Calculated band gaps for crystals of space group Cm that contain selenium

For 11 crystals of space group Cm that contain selenium, the band gaps were calculated with revTPSS in VASP 6.6.1 and collected in the table below. The geometries used here came from an earlier relaxation with r2SCAN. Mean atomic masses were taken from the composition given by each formula and were not part of the calculated results.

\begin{tabular}{lrr}
\hline
crystal & band gap (eV) & mean atomic mass (u) \\
\hline
MnGeSb2TeSe4 & 0.00 & 90.5 \\
HgCdSe2 & 0.00 & 117.7 \\
PtGeSb2TeSe4 & 0.00 & 106.1 \\
Zn3Hg5Se4S4 & 0.00 & 102.7 \\
Ge2Sb2Se5 & 0.23 & 87.1 \\
BaAg2GeSe3S & 0.25 & 86.8 \\
GePbSb2TeSe4 & 0.25 & 107.4 \\
BaAg2GeSeS3 & 0.56 & 75.1 \\
Zn2CdTe2Se & 0.92 & 96.2 \\
ZnCd2Se2S & 0.97 & 80.0 \\
Mg5Zn3Se4S4 & 2.12 & 47.6 \\
\hline
\end{tabular}

A mean band gap of 1.00 eV was found for the 4 crystals that contain zinc, compared with 0.18 eV for the remainder. The crystals with the larger band gap generally had the lower mean atomic mass. An exception was GePbSb2TeSe4: its band gap of 0.25 eV was larger than the 0.00 eV of MnGeSb2TeSe4, yet its mean atomic mass, 107.4 u, was higher than that of MnGeSb2TeSe4, 90.5 u.